Listed below are the transverse speed of sound, shear modulus and formation energy of 14 crystals of three elements, as calculated with PET-OMAD-S in UPET 0.3.1. The mean atomic mass listed in the table is obtained from the formula alone, not from the calculations.

```json
[
  {"crystal": "BaAl2C2 (P-3m1)", "transverse speed of sound (km/s)": 4.0, "mean atomic mass (u)": 43.06, "shear modulus (GPa)": 76.5, "formation energy (eV/atom)": 0.01},
  {"crystal": "In3P2N (I-4m2)", "transverse speed of sound (km/s)": 2.5, "mean atomic mass (u)": 70.07, "shear modulus (GPa)": 34.7, "formation energy (eV/atom)": -0.03},
  {"crystal": "NbVMo2 (P2/m)", "transverse speed of sound (km/s)": 2.5, "mean atomic mass (u)": 83.94, "shear modulus (GPa)": 58.6, "formation energy (eV/atom)": -0.06},
  {"crystal": "W2SiC (P-6m2)", "transverse speed of sound (km/s)": 3.4, "mean atomic mass (u)": 101.94, "shear modulus (GPa)": 158.5, "formation energy (eV/atom)": -0.12},
  {"crystal": "GaCuTe2 (I-42d)", "transverse speed of sound (km/s)": 1.9, "mean atomic mass (u)": 97.12, "shear modulus (GPa)": 22.4, "formation energy (eV/atom)": -0.22},
  {"crystal": "GeSnSe4 (I-4)", "transverse speed of sound (km/s)": 1.4, "mean atomic mass (u)": 84.54, "shear modulus (GPa)": 9.1, "formation energy (eV/atom)": -0.25},
  {"crystal": "Cu2SnS3 (Cm)", "transverse speed of sound (km/s)": 1.9, "mean atomic mass (u)": 57.00, "shear modulus (GPa)": 16.8, "formation energy (eV/atom)": -0.31},
  {"crystal": "HfW2Si6 (C222)", "transverse speed of sound (km/s)": 3.6, "mean atomic mass (u)": 79.41, "shear modulus (GPa)": 124.2, "formation energy (eV/atom)": -0.44},
  {"crystal": "WMo2N3 (Cmc2_1)", "transverse speed of sound (km/s)": 4.2, "mean atomic mass (u)": 69.63, "shear modulus (GPa)": 205.4, "formation energy (eV/atom)": -0.55},
  {"crystal": "Pd6Si2Ge (P-6)", "transverse speed of sound (km/s)": 2.4, "mean atomic mass (u)": 85.26, "shear modulus (GPa)": 56.7, "formation energy (eV/atom)": -0.72},
  {"crystal": "HfSnS4 (C2/c)", "transverse speed of sound (km/s)": 2.0, "mean atomic mass (u)": 70.91, "shear modulus (GPa)": 19.0, "formation energy (eV/atom)": -0.86},
  {"crystal": "ScInN2 (I-42d)", "transverse speed of sound (km/s)": 2.9, "mean atomic mass (u)": 46.95, "shear modulus (GPa)": 42.7, "formation energy (eV/atom)": -0.87},
  {"crystal": "HfTiC2 (P4/mmm)", "transverse speed of sound (km/s)": 4.1, "mean atomic mass (u)": 62.59, "shear modulus (GPa)": 159.7, "formation energy (eV/atom)": -0.90},
  {"crystal": "NaLi7Se4 (P-43m)", "transverse speed of sound (km/s)": 2.7, "mean atomic mass (u)": 32.29, "shear modulus (GPa)": 21.2, "formation energy (eV/atom)": -1.21}
]
```

Values of the transverse speed of sound range from 1.4 km/s for GeSnSe4 to 4.2 km/s for WMo2N3. Crystals with a higher transverse speed of sound tend to have a higher shear modulus as well. The tendency does not hold for NaLi7Se4 and Pd6Si2Ge. With a transverse speed of sound of 2.7 km/s, NaLi7Se4 exceeds Pd6Si2Ge (2.4 km/s), but its shear modulus, 21.2 GPa, is lower than that of Pd6Si2Ge, 56.7 GPa. The 3 crystals that contain tin have a mean transverse speed of sound of 1.8 km/s, compared with 3.1 km/s for the remaining crystals.